## Band gap on the k-point mesh, volume per atom and maximum atomic spin moment of crystals that contain oxygen

The values in the table are computed ones: the band gap on the k-point mesh, volume per atom and maximum atomic spin moment of 12 crystals that contain oxygen, from PBE+U runs in VASP. A gap below 0.1 eV counts as zero. The mean atomic mass in the table is not a result of the calculations but follows directly from the formula.

```
crystal      structure  gap on the k-point mesh (eV)  volume per atom (Å³)  mean atomic mass (u)  max. spin moment of an atom (μB)
KCrO2F          P2_1/m                          1.96                  19.4                 28.42                              2.18
Fe4O3F5           Cmcm                          2.02                  11.7                 30.53                              4.30
V2CoNi2O8         Cmce                          2.50                  11.2                 31.25                              2.70
K2NbVO6         P4/mmm                          0.23                  12.5                 31.80                              0.00
MgCoMo2O8         C2/m                          2.90                  13.8                 33.59                              2.74
Mn3As4O6F6       I-43m                          1.47                  15.7                 35.50                              4.66
TiCoAgO4          Pnma                          0.67                  12.2                 39.81                              3.06
RbCo2O3           R-3m                          0.24                  15.5                 41.89                              1.34
TaNbCr2O8         Amm2                          1.45                  11.3                 42.15                              2.93
Eu2MnSi2O7     P-42_1m                          1.63                  14.8                 43.92                              6.73
Cd2NiWO6           R-3                          2.40                  12.0                 56.33                              1.80
Cs2Rb2Mn2O5       C2/c                          0.16                  22.6                 56.97                              3.91
```

Taken side by side, the maximum atomic spin moment and the mean atomic mass of these crystals scatter without a clear pattern. Of the crystals in the table, 3 contain manganese. Their mean maximum atomic spin moment is 5.10 μB, while the others have a mean of 2.34 μB.